# The formation energy, mean nearest-neighbour distance and density of crystals that contain carbon, as calculated

Here are 14 crystals that contain carbon with their formation energy, mean nearest-neighbour distance and density, calculated with LDA using SIESTA.

\begin{tabular}{lrrrr}
\hline
crystal & structure & formation energy (eV/atom) & mean nearest-neighbour distance (Å) & density (g/cm³) \\
\hline
Ta2CN & C2/m & -1.1729 & 2.1733 & 15.252 \\
ZrNb5CN5 & P3m1 & -1.6379 & 2.1832 & 8.292 \\
ZrTaC2 & P4/mmm & -0.8563 & 2.2547 & 10.663 \\
HfTaCN & P3m1 & -1.1036 & 2.2353 & 14.173 \\
W2Si3C5 & I-4m2 & 0.1822 & 1.9191 & 7.555 \\
TiAlWC & P-3m1 & -0.4553 & 2.2547 & 8.625 \\
ZrSi3Ge2C2 & R3m & 0.0924 & 2.1442 & 4.851 \\
VBiC2 & R3m & 1.0068 & 2.0049 & 7.203 \\
Ge2C & I4\_1/amd & 0.6303 & 2.0433 & 5.787 \\
Sc3CoC4 & Immm & -0.6021 & 1.8561 & 4.765 \\
SnPbC2 & P-4m2 & 1.2048 & 2.2090 & 8.515 \\
GeSn6C5 & P31m & 0.8023 & 2.2159 & 6.667 \\
HfTaC2 & C2/m & -0.9399 & 2.2202 & 14.076 \\
KAlC2O6 & R-3 & -2.2516 & 1.4835 & 2.856 \\
\hline
\end{tabular}

Looking at formation energy, SnPbC2 comes out highest at 1.2048 eV/atom and KAlC2O6 lowest at -2.2516 eV/atom. As far as this table goes, knowing the density tells you little about the formation energy. Averaged over the 3 crystals that contain nitrogen, the formation energy comes to -1.3048 eV/atom. For the rest it is -0.1079 eV/atom. LDA usually gives volumes slightly smaller than measured, and so densities slightly too high.